For 13 films with (10-10) faces, we calculated the ionisation energy, surface energy and band gap with PBEsol, using the unnamed plane-wave code. The results are collected in the table below.

```
crystal,crystal structure,film,ionisation energy (eV),surface energy (J/m²),band gap (eV)
AlN(10-10),wurtzite,16.2 Å,5.72,2.3,2.78
AlP(10-10),wurtzite,13.4 Å,5.70,0.9,1.65
GaN(10-10),wurtzite,11.0 Å,5.74,1.8,1.60
MgTe(10-10),NiAs type,10.9 Å,5.68,0.5,1.42
AlGa3In2N6(10-10),P31m,14.8 Å,5.48,1.6,1.24
CdSe(10-10),wurtzite,11.2 Å,5.68,0.3,1.14
SrNiO3(10-10),P6_3mc,9.3 Å,4.15,0.6,1.09
Mg2SnS3(10-10),P-3m1,9.8 Å,4.24,0.8,0.89
In6SbAs2P3(10-10),P31m,19.2 Å,4.80,0.5,0.51
AlInCu2O4(10-10),P-3m1,10.6 Å,4.96,0.5,0.46
GaIn5N6(10-10),P31m,5.2 Å,5.11,1.5,0.32
Mg3N2(10-10),P6_3/mmc,12.0 Å,3.43,1.4,0.31
InAs(10-10),wurtzite,18.7 Å,4.85,0.5,0.29
```

The ionisation energy ranges from 3.43 eV for Mg3N2(10-10) to 5.74 eV for GaN(10-10). The band gap and the ionisation energy broadly rise together: a larger band gap usually goes with a higher ionisation energy.

An example that departs from the trend is SrNiO3(10-10). Its band gap of 1.09 eV lies above the 0.32 eV of GaIn5N6(10-10), yet its ionisation energy is lower: 4.15 eV against 5.11 eV. Averaged over the 3 crystals that contain magnesium, the ionisation energy is 4.45 eV. For the remaining crystals, the average is 5.22 eV.